The table lists minimum direct gap and ionisation energy for 13 sheets that contain oxygen, calculated with PBE+D3(BJ) in the unnamed code.

```
crystal           form  minimum direct gap (eV)  ionisation energy (eV)
Nb2O5     single layer                     2.90                   9.275
NiO2      single layer                     1.51                   8.109
CdMoTeO6      2 layers                     3.20                   8.035
LaYI2O2       2 layers                     3.59                   6.343
WMoO4         3 layers                     1.47                   6.250
As2O3         2 layers                     4.17                   6.023
Au2SO4        2 layers                     1.70                   5.741
AlHO2         2 layers                     4.45                   5.739
NbI2O         2 layers                     0.79                   5.214
Bi2S2O    single layer                     0.95                   5.018
LiHO          3 layers                     3.90                   4.948
LuBiS2O   single layer                     0.85                   4.888
PbO           4 layers                     2.33                   4.671
```

Here ionisation energy says little about minimum direct gap. Averaged over the 3 crystals that contain sulfur, the minimum direct gap is 1.17 eV. Over the remaining crystals it is 2.83 eV.